**Density, bulk modulus, mean nearest-neighbour distance and Debye temperature of crystals of three elements**

The table gives the density, bulk modulus, mean nearest-neighbour distance and Debye temperature calculated for 8 crystals of three elements. The calculations were performed with UPET at the PET-OMat-S level.

| crystal | structure | density (g/cm³) | bulk modulus (GPa) | mean nearest-neighbour distance (Å) | elastic Debye temperature (K) |
|---|---|---|---|---|---|
| Na2VF6 | P-31m | 2.9 | 42.01 | 1.987 | 387.76 |
| W3Mo2N5 | Cm | 13.1 | 357.09 | 2.168 | 488.73 |
| LiAlS2 | P3m1 | 2.0 | 41.09 | 2.243 | 392.43 |
| ZrHf3N4 | R-3m | 12.0 | 247.96 | 2.261 | 487.06 |
| MnRuP2 | P2_1/m | 7.3 | 193.36 | 2.295 | 551.00 |
| NiAgRu2 | R-3m | 10.9 | 196.73 | 2.585 | 384.78 |
| LiHgAs | half-Heusler | 7.2 | 45.76 | 2.769 | 203.63 |
| K3TeF | Pm-3m | 2.9 | 19.56 | 2.886 | 225.44 |

On the whole, crystals with a higher bulk modulus are found to have a higher density. An exception is found for LiAlS2 and K3TeF. The bulk modulus of LiAlS2 is higher (41.09 GPa against 19.56 GPa), yet its density is lower (2.0 g/cm³ against 2.9 g/cm³). The lowest bulk modulus is obtained for K3TeF, with 19.56 GPa, and the highest for W3Mo2N5, with 357.09 GPa.